# Summary of volume per atom and minimum direct gap across crystals of two elements

You'll find 12 crystals of two elements listed below together with their volume per atom and minimum direct gap, each calculated with PBEsol using Quantum ESPRESSO.

```
crystal    structure  volume per atom (Å³)  minimum direct gap (eV)
NaBr       rock salt                 26.07                     4.06
La2O3            R-3                 18.49                     3.77
Nb2O5           Pbam                 17.24                     2.54
B6Sb            R-3m                 10.21                     2.40
MgTe        wurtzite                 33.38                     2.39
WN2         P6_3/mmc                  9.43                     1.75
BaS2            C2/c                 28.43                     1.48
PbS      zinc blende                 34.90                     1.15
CdN2          Pna2_1                 11.90                     0.82
Si7Sn             Cm                 21.55                     0.44
Ru2Ge3         P-4c2                 15.03                     0.34
TeSe5             P1                 25.20                     0.25
```

I can't see any clear relation between minimum direct gap and volume per atom in this table.